Using VASP 6.6.1 at the AM05 level, the Fermi velocity, mean nearest-neighbour distance and density were obtained for 10 crystals of three elements. They are listed below.

| crystal | structure | mean Fermi velocity (×10⁵ m/s) | mean nearest-neighbour distance (Å) | density (g/cm³) |
|---|---|---|---|---|
| FeRu2Pb | Heusler | 3.6 | 2.6929 | 12.847 |
| FeRu2Sn | Heusler | 3.5 | 2.6557 | 10.846 |
| MnRh2Ge | Heusler | 3.7 | 2.5924 | 10.319 |
| ZrAlCd2 | Heusler | 3.9 | 2.9432 | 7.256 |
| InPbS2 | P4/mmm | 6.2 | 2.8872 | 6.634 |
| In2AsN | P3m1 | 3.8 | 2.2919 | 6.194 |
| B2SbN | R3m | 4.9 | 1.7733 | 5.532 |
| Ti2SiGe | C2/m | 3.8 | 2.6181 | 5.508 |
| NaHgCl2 | P4/mmm | 6.8 | 2.8030 | 4.863 |
| BSi2N | Pmm2 | 8.2 | 1.7804 | 3.108 |

The extremes of Fermi velocity are BSi2N with 8.2 ×10⁵ m/s and FeRu2Sn with 3.5 ×10⁵ m/s. The density tends to fall as the Fermi velocity rises. Compare InPbS2 with Ti2SiGe: the Fermi velocity is 6.2 ×10⁵ m/s and 3.8 ×10⁵ m/s respectively, so InPbS2 has the higher Fermi velocity, yet its density is higher (6.634 g/cm³ against 5.508 g/cm³).